# Table of maximum zone-centre phonon frequency without LO shift and volume per atom for crystals that contain titanium

For 16 crystals that contain titanium, I calculated the maximum zone-centre phonon frequency without LO shift and volume per atom with HSE06 in the unnamed plane-wave code. The results are in the table below.

```
crystal	max. phonon at Γ, no LO shift (cm⁻¹)	volume per atom (Å³)
TiZn2GeO6 (R3)	787	9.8
Ti2Ni (I4/mcm)	282	14.6
Ti4PdPt3Ge4 (P-43m)	298	17.3
Ti2GaC (R-3m)	669	13.5
TiTaN (P4/nmm)	556	12.6
TiPd3Si8 (Pm-3m)	383	16.3
TiMo3 (Immm)	309	15.4
ZrTiC2 (P-3m1)	720	11.5
Ti3N2 (R-3m)	567	11.0
HfTiO4 (I4_1md)	821	11.4
Ti2N2O (I4/mmm)	783	13.9
TiVC2 (R-3m)	775	9.3
ZrTi3Ge2 (I4mm)	342	17.1
Ti5Cu3 (P4/mmm)	309	15.1
TiS2 (P4_2/mnm)	413	19.4
Ti3C2N (I4/mmm)	693	9.7
```

- The volume per atom and the maximum zone-centre phonon frequency without LO shift tend to move in opposite directions: crystals with a larger volume per atom mostly show a lower maximum zone-centre phonon frequency without LO shift.
- An exception can be seen in TiS2, whose volume per atom (19.4 Å³) is larger than that of Ti2Ni (14.6 Å³), while its maximum zone-centre phonon frequency without LO shift (413 cm⁻¹) is higher than that of Ti2Ni (282 cm⁻¹).
- The mean volume per atom is 11.0 Å³ for the 4 crystals that contain carbon, against 14.5 Å³ for the rest.